### Density, lattice parameter a and band gap for a set of crystals with the half-Heusler structure

The table below lists the density, lattice parameter a and band gap of 12 crystals with the half-Heusler structure, as calculated with rev-vdW-DF2 in CP2K.

```
crystal  density (g/cm³)  a (Å)  band gap (eV)
VRuSi              6.424  5.710          0.000
RuWSi             10.580  5.814          0.000
TiCoSb             7.395  5.899          1.076
RuMoSi             7.634  5.807          0.000
LuPtBi            12.978  6.667          0.000
TiNiSi             5.220  5.554          0.787
TiPdSi             6.016  5.861          0.846
ScPtSb             9.211  6.390          0.617
ZrPdSi             6.614  6.097          0.818
HfPdSi             9.377  6.052          0.732
TiNiSn             7.080  5.956          0.477
LuPdBi            11.077  6.650          0.000
```

In most cases, the crystals whose lattice parameter a is larger are also those whose density is higher. The tendency does not hold in every case. Compare ZrPdSi and RuWSi: the former has the larger lattice parameter a (6.097 Å against 5.814 Å), but its density is lower (6.614 g/cm³ against 10.580 g/cm³). Consider the series TiPdSi 6.016 g/cm³, ZrPdSi 6.614 g/cm³, HfPdSi 9.377 g/cm³. Only one element is exchanged, moving down a group, and the density increases with every step.